The table lists the degree of spin polarisation near the Fermi level and maximum atomic spin moment of 10 crystals that contain manganese, calculated with revPBE in SIESTA. The crystal structures had been relaxed with PBE before these calculations.

| crystal | degree of spin polarisation (%) | max. spin moment of an atom (μB) |
|---|---|---|
| VMnN2 (R-3m) | 11 | 2.89 |
| MnRh2Sn (Heusler) | 18 | 4.00 |
| MnFe3Co2 (P4/mmm) | 30 | 2.81 |
| Mn2AlSb (P2_1) | 30 | 2.50 |
| Mg2Mn6CN (P4/mmm) | 34 | 2.13 |
| Mn2AlB2 (Cmmm) | 36 | 0.43 |
| MnFeSb2O6 (R3) | 37 | 3.66 |
| MnIn2FeO6 (R3) | 71 | 3.64 |
| MnFeBi2O6 (R3) | 71 | 3.59 |
| Ba2MnCrO6 (P4/mmm) | 100 | 2.97 |

For these crystals, knowing the degree of spin polarisation near the Fermi level says little about the maximum atomic spin moment. The degree of spin polarisation near the Fermi level ranges from 11 % for VMnN2 to 100 % for Ba2MnCrO6. On average, the degree of spin polarisation near the Fermi level is 70 % for the 4 crystals that contain oxygen and 26 % for the rest. Calculations of this kind cannot tell whether every crystal in this list can actually be made. Some are known only on paper.